# Calculated lattice parameter c, Fermi velocity and density of states near the Fermi level across crystals of space group Pmmm that contain platinum

Calculations with vdW-DF-cx in SIESTA supply the lattice parameter c, Fermi velocity and density of states near the Fermi level of 9 crystals of space group Pmmm that contain platinum, which the following table sets side by side.

| crystal | c (Å) | mean Fermi velocity (×10⁵ m/s) | DOS within 0.2 eV of the Fermi level (states/eV per atom) |
|---|---|---|---|
| NiPtMo2 | 5.307 | 3.490 | 0.843 |
| FeNiPdPt | 3.829 | 3.126 | 0.864 |
| Co2NiPt | 5.110 | 2.780 | 1.148 |
| MnNiPdPt | 3.829 | 3.168 | 0.943 |
| CoNiPdPt | 3.793 | 2.652 | 1.433 |
| Fe2NiPt | 5.182 | 4.048 | 0.628 |
| NiPdPtRu | 3.793 | 2.990 | 1.534 |
| Mn2NiPt | 5.800 | 4.028 | 0.590 |
| InCuAgPt | 4.137 | 7.947 | 0.374 |

The table shows an opposing tendency: a higher density of states near the Fermi level usually goes with a smaller lattice parameter c. The trend does not hold for NiPtMo2 and InCuAgPt. The density of states near the Fermi level of NiPtMo2 (0.843 states/eV per atom) exceeds that of InCuAgPt (0.374 states/eV per atom), while the lattice parameter c of NiPtMo2 (5.307 Å) is larger than the 4.137 Å of InCuAgPt.